**Calculated density of states near the Fermi level and net spin moment per atom of crystals of space group Imm2 that contain oxygen**

The table lists the density of states near the Fermi level and net spin moment per atom of 6 crystals of space group Imm2 that contain oxygen, as calculated with PBE in Quantum ESPRESSO 7.5.

| crystal | DOS within 0.2 eV of the Fermi level (states/eV per atom) | net moment per atom (μB) |
|---|---|---|
| TiWO4 | 0.39 | 0.27 |
| BaRu2PbO6 | 0.38 | 0.39 |
| Sr2RhS2O2 | 0.45 | 0.12 |
| BaCaRu2O6 | 0.38 | 0.40 |
| BaSrRu2O6 | 0.37 | 0.39 |
| MgCu2O3 | 0.76 | 0.31 |

As a rule, crystals whose net spin moment per atom is larger have a lower density of states near the Fermi level. The tendency is not followed by BaCaRu2O6 and BaSrRu2O6. Although the net spin moment per atom of BaCaRu2O6 is larger (0.40 μB against 0.39 μB), its density of states near the Fermi level is higher than that of BaSrRu2O6 (0.38 states/eV per atom against 0.37 states/eV per atom).